## Table: Young's modulus, mean nearest-neighbour distance and bulk modulus of crystals of space group P-43m that contain oxygen

Here we look at 6 crystals of space group P-43m that contain oxygen. For each one the table gives Young's modulus, mean nearest-neighbour distance and bulk modulus, calculated with MACE-MPA-0+D3(BJ) using MACE.

```
crystal      Young's modulus (GPa)  mean nearest-neighbour distance (Å)  bulk modulus (GPa)
Hf3SnO8                     129.51                               2.0703              229.48
Zn3CdO4                      85.52                               2.0239              122.59
Mg3CdO4                      99.14                               2.0116              106.77
Hf3TiO8                     106.91                               2.0014              231.02
Hf3SiO8                     251.35                               1.9022              245.89
Hf4Si3GeO16                  53.55                               1.7017              104.73
```

Of all the crystals here, Hf3SnO8 has the largest mean nearest-neighbour distance, with 2.0703 Å. The smallest mean nearest-neighbour distance is found for Hf4Si3GeO16, with 1.7017 Å. Knowing the Young's modulus of a crystal here tells us little about its mean nearest-neighbour distance. The two are not clearly related.